**The maximum gap near the Fermi level and maximum shift of a host atom of indium interstitials**

The table covers 9 indium interstitials. For each one it lists the maximum gap near the Fermi level and maximum shift of a host atom, as calculated in VASP 6.6.1 with r2SCAN.

| crystal | crystal structure | defect | max. gap near the Fermi level (eV) | max. shift of a host atom (Å) |
|---|---|---|---|---|
| InAlSb2 | R3m | In interstitial, cell of 29 atoms | 0.8 | 0.285 |
| AlInAs2 | R3m | In interstitial, cell of 29 atoms | 0.5 | 0.374 |
| GaInN2 | P3m1 | In interstitial, cell of 37 atoms | 0.5 | 0.790 |
| InN | wurtzite | In interstitial, cell of 37 atoms | 0.5 | 1.048 |
| AlInS3 | P6_3/mmc | In interstitial, cell of 31 atoms | 0.6 | 1.251 |
| GaInAs2 | R3m | In interstitial, cell of 29 atoms | 0.3 | 1.509 |
| Ga3InAsP3 | Cm | In interstitial, cell of 33 atoms | 0.7 | 1.680 |
| InAgSe2 | I-42d | In interstitial, cell of 33 atoms | 0.5 | 1.782 |
| Al4GaInAs6 | C222 | In interstitial, cell of 25 atoms | 0.7 | 2.418 |

The maximum shift of a host atom runs from 0.285 Å for the In interstitial in InAlSb2 up to 2.418 Å for the In interstitial in Al4GaInAs6. For this set of crystals, maximum shift of a host atom and maximum gap near the Fermi level appear to be unrelated. If we split the table, the 4 crystals that contain gallium average 1.599 Å in maximum shift of a host atom, and the rest average 0.948 Å.